### Crystals that contain vanadium: calculated density and volume per atom

Listed below are 16 crystals that contain vanadium together with their density and volume per atom, as calculated with PBEsol in VASP. The mean atomic mass is included for reference. It comes from the formula, not from the calculations.

| crystal | mean atomic mass (u) | density (g/cm³) | volume per atom (Å³) |
|---|---|---|---|
| LiVPO5 (Pnma) | 21.1 | 3.361 | 10.428 |
| Ti3VO8 (C222) | 26.9 | 3.999 | 11.161 |
| Ti5VC4 (P-3m1) | 33.8 | 4.789 | 11.732 |
| YVO4 (I4_1/a) | 34.0 | 4.850 | 11.631 |
| LiV2BiO7 (C2) | 39.1 | 4.730 | 13.717 |
| BaSrV2O6 (P4/mmm) | 42.3 | 6.083 | 11.543 |
| VCrWO6 (P-42_1m) | 42.5 | 6.884 | 10.258 |
| HfVO4 (Pmc2_1) | 48.9 | 4.680 | 17.352 |
| Hf2VMoO8 (Cmm2) | 52.7 | 7.667 | 11.404 |
| CsVCuN2 (P-4m2) | 55.1 | 5.488 | 16.668 |
| Hf2Ti2VN5 (C2/m) | 57.4 | 9.453 | 10.078 |
| LiVBr4 (I4_1md) | 62.9 | 4.428 | 23.595 |
| ZrV2 (I4/mmm) | 64.4 | 6.669 | 16.028 |
| V6InSn (Pm-3) | 67.4 | 7.590 | 14.745 |
| TaVP2 (Pmm2) | 73.5 | 8.547 | 14.272 |
| VPbSeO2 (P4/mmm) | 73.8 | 7.943 | 15.434 |

In this set, no crystal exceeds Hf2Ti2VN5 in density (9.453 g/cm³), and none falls below LiVPO5 (3.361 g/cm³). There is a general tendency for the density to be higher where the mean atomic mass is higher. The tendency breaks down for LiVBr4 and BaSrV2O6: LiVBr4 has the higher mean atomic mass of the two (62.9 u against 42.3 u), yet its density (4.428 g/cm³) is lower than that of BaSrV2O6 (6.083 g/cm³). One might expect the crystal with heavier atoms to be the denser one. For LiVBr4 and BaSrV2O6 this is not so, because the volume per atom of LiVBr4, 23.595 Å³, is enough above that of BaSrV2O6, 11.543 Å³, to make LiVBr4 the less dense. The same kind of deviation appears for HfVO4 relative to YVO4. Here HfVO4 has the higher mean atomic mass, 48.9 u against 34.0 u, and yet a density of 4.680 g/cm³, which is lower than the value of 4.850 g/cm³ for YVO4. The atoms of HfVO4 are heavier than those of YVO4, yet HfVO4 is the less dense crystal. This is because each atom of HfVO4 occupies 17.352 Å³, while in YVO4 it occupies 11.631 Å³.